The entropy at 298 K and Debye temperature of crystals of space group P6_3mc

The following data cover 12 crystals of space group P6_3mc. Their entropy at 298 K and Debye temperature were calculated with PBEsol, using VASP.

```
crystal  entropy at 298 K (J/(K·mol of atoms))  elastic Debye temperature (K)
SiC                                          9                         1145.0
WSiC2                                       19                          540.8
ZnS                                         29                          355.6
MgS                                         26                          350.6
NaSnN                                       27                          334.9
NaSnP                                       37                          262.8
KSnP                                        38                          253.2
CdS                                         36                          219.6
NaSnAs                                      42                          218.9
KSnAs                                       43                          212.5
KSnSb                                       47                          176.8
HgS                                         44                          164.5
```

The Debye temperature ranges from 164.5 K for HgS to 1145.0 K for SiC. The Debye temperatures and entropies at 298 K broadly run in opposite directions: crystals with a higher Debye temperature mostly show a lower entropy at 298 K. The tendency does not hold for ZnS and MgS. Here the crystal with the higher Debye temperature, ZnS (355.6 K against 350.6 K), has the higher entropy at 298 K (29 J/(K·mol of atoms) against 26 J/(K·mol of atoms)). Replacing one element by the next in its group lowers the Debye temperature each time: KSnP 253.2 K, KSnAs 212.5 K, KSnSb 176.8 K.